I ran PBE calculations in VASP 6.6.1 for 13 crystals that contain aluminium, and the table below gives the minimum direct gap, density and volume per atom that came out of them. The mean atomic mass is listed only for reference, since it follows from the formula rather than from the calculations.

| crystal | minimum direct gap (eV) | density (g/cm³) | mean atomic mass (u) | volume per atom (Å³) |
|---|---|---|---|---|
| AlB5N6 (R3) | 5.641 | 3.418 | 13.8 | 6.683 |
| Al4Sb3P (Pmm2) | 0.661 | 3.793 | 63.0 | 27.591 |
| MgAlGaO4 (Imma) | 3.748 | 4.277 | 26.4 | 10.262 |
| Al4In4Sb3AsP4 (R3m) | 0.192 | 4.290 | 70.7 | 27.369 |
| Al5InSb5As (Cm) | 0.504 | 4.312 | 77.8 | 29.958 |
| GaAlN2 (P-6m2) | 1.686 | 4.798 | 31.2 | 10.791 |
| LaAlO3 (C2/m) | 2.479 | 5.129 | 42.8 | 13.850 |
| SrZrAl2O6 (R32) | 3.518 | 5.186 | 32.9 | 10.528 |
| Zn3AlGaO6 (R3m) | 1.198 | 5.242 | 35.3 | 11.197 |
| ScAl2InN4 (P2/m) | 1.922 | 5.410 | 33.7 | 10.350 |
| Al2InN3 (I4/mmm) | 2.809 | 5.713 | 35.1 | 10.213 |
| Al2In2CdHgO8 (Pm) | 0.527 | 6.701 | 51.8 | 12.826 |
| HfAlCN (P3m1) | 0.240 | 8.510 | 57.9 | 11.292 |

No crystal in the table has a volume per atom above that of Al5InSb5As, which is 29.958 Å³, or below that of AlB5N6, which is 6.683 Å³. The volume per atom and the mean atomic mass broadly go together here, so that a larger volume per atom usually comes with a higher mean atomic mass. GaAlN2 and Al2InN3 go against the trend. With a volume per atom of 10.791 Å³, GaAlN2 lies above Al2InN3 at 10.213 Å³, while its mean atomic mass is lower, at 31.2 u against 35.1 u. LaAlO3 and HfAlCN go against it too, since LaAlO3 has the larger volume per atom (13.850 Å³ against 11.292 Å³) and yet its mean atomic mass is lower than that of HfAlCN (42.8 u against 57.9 u). The 3 crystals that contain antimony have a mean volume per atom of 28.306 Å³, while the others average 10.799 Å³.